Every value in the table below is a calculated one: VASP was used with PBE+D3(BJ) to obtain the substitution energy and change in volume per atom of 15 iodine-doped crystals.

| crystal | crystal structure | defect | substitution energy (eV) | change in volume (%) |
|---|---|---|---|---|
| Nb2W2Te3Se5 | P3m1 | I-doped, cell of 36 atoms | 0.5 | -0.33 |
| WMo3Te2Se6 | P3m1 | I-doped, cell of 36 atoms | 0.8 | -0.05 |
| WTeS | P-3m1 | I-doped, −2.25% biaxial strain in the (0001) plane, cell of 24 atoms | 1.0 | 0.26 |
| Ta2W2TeSe7 | P3m1 | I-doped, cell of 36 atoms | 1.0 | 0.29 |
| InSbTe2Se | R3m | I-doped, cell of 35 atoms | -0.6 | 0.33 |
| NbMoSe3S | P3m1 | I-doped, cell of 24 atoms | 0.5 | 0.62 |
| Sb2Te2Se | C2/m | I-doped, cell of 30 atoms | -0.1 | 0.81 |
| Bi2Sb4Te9 | P-1 | I-doped, cell of 30 atoms | -0.2 | 0.92 |
| W2TeSe3 | P-3m1 | I-doped, cell of 36 atoms | 1.7 | 1.03 |
| TiMoSe4 | P-6m2 | I-doped, cell of 24 atoms | 0.6 | 1.11 |
| RuBr3 | P6_3/mcm | I-doped, cell of 24 atoms | 0.2 | 1.27 |
| InSe | P-6m2 | I-doped, cell of 32 atoms | 0.8 | 1.77 |
| TaPt2Se2S4 | P-3m1 | I-doped, cell of 36 atoms | 0.7 | 1.85 |
| MoSeS | P6_3mc | I-doped, +1.5% biaxial strain in the (0001) plane, cell of 24 atoms | 1.7 | 2.34 |
| PtSe2 | CdI2 type | I-doped, cell of 27 atoms | 0.6 | 2.66 |

There is no obvious tendency connecting change in volume per atom and substitution energy in this table, so one cannot be used to guess the other. Taking the mean change in volume per atom of the 8 crystals that contain tellurium gives 0.41 %, and the same mean for all the others gives 1.66 %. The defects are taken as neutral. Their energies are given for atoms exchanged with the pure elements.